Computed change in volume per atom and substitution energy for a set of nickel-doped crystals

Calculations with PET-OMat-S in UPET gave the change in volume per atom and substitution energy of 11 nickel-doped crystals, which the table reports.

```
crystal        crystal structure                                                              defect  change in volume (%)  substitution energy (eV)
PdSe2                       Pa-3                                          Ni-doped, cell of 24 atoms                 -2.21                     0.157
NaSc2AgTe2Se2             P4/mmm                                          Ni-doped, cell of 32 atoms                 -1.46                     0.167
Ti                           hcp                                          Ni-doped, cell of 36 atoms                 -1.17                    -0.056
CuPSe                       Pnma                                          Ni-doped, cell of 24 atoms                 -1.05                     0.090
LaFeSi                    P4/nmm                                          Ni-doped, cell of 24 atoms                 -0.73                    -0.306
Ca5Si3                    I4/mcm                                          Ni-doped, cell of 32 atoms                 -0.56                     1.768
NbAl3                     I4/mmm                                          Ni-doped, cell of 36 atoms                 -0.51                     0.788
AuPd                        R-3m  Ni-doped, +1% biaxial strain in the (0001) plane, cell of 32 atoms                 -0.46                     0.474
HfN                    rock salt                                          Ni-doped, cell of 32 atoms                  0.14                     3.028
V3Co                       Pm-3n                                          Ni-doped, cell of 32 atoms                  0.15                     0.071
YGa5Co                    P4/mmm                                          Ni-doped, cell of 28 atoms                  0.27                    -0.050
```

Ni-doped YGa5Co shows the largest change in volume per atom in the table, 0.27 %. The smallest change in volume per atom, -2.21 %, belongs to Ni-doped PdSe2. Within this table, knowing the change in volume per atom of a crystal does not indicate its substitution energy. The mean change in volume per atom is -1.57 % among the 3 crystals that contain selenium and -0.36 % among the others. The defects are neutral, and their energies are for atoms exchanged with the pure elements.